Here the calculated electron affinity, ionisation energy and band gap are shown for 7 films with (110) faces. The values come from LDA calculations carried out in CP2K 2026.2. The calculations start from structures that were relaxed earlier with r2SCAN.

```
crystal       crystal structure    film  electron affinity (eV)  ionisation energy (eV)  band gap (eV)
YScInN3(110)               I4mm   7.0 Å                     3.2                     4.1           0.85
ZnSiP2(110)               I-42d   3.8 Å                     4.5                     6.0           1.46
RbKIBr(110)              P4/mmm  10.4 Å                     2.1                     6.0           3.86
BSbO4(110)             I4_1/amd   4.4 Å                     6.8                     8.2           1.43
Cs3AlF6(110)              Fm-3m   6.5 Å                     1.6                     6.3           4.71
AgBr(110)             rock salt  14.0 Å                     5.3                     5.8           0.45
AlN(110)            zinc blende  18.6 Å                     3.1                     5.8           2.75
```

- The largest band gap in the table belongs to Cs3AlF6(110) (4.71 eV), and the smallest to AgBr(110) (0.45 eV).
- As a general tendency, the band gap and the electron affinity move in opposite directions: crystals whose band gap is larger usually have a smaller electron affinity.
- One exception is ZnSiP2(110) compared with YScInN3(110): its band gap is larger, 1.46 eV against 0.85 eV, but its electron affinity of 4.5 eV is larger than the 3.2 eV of YScInN3(110).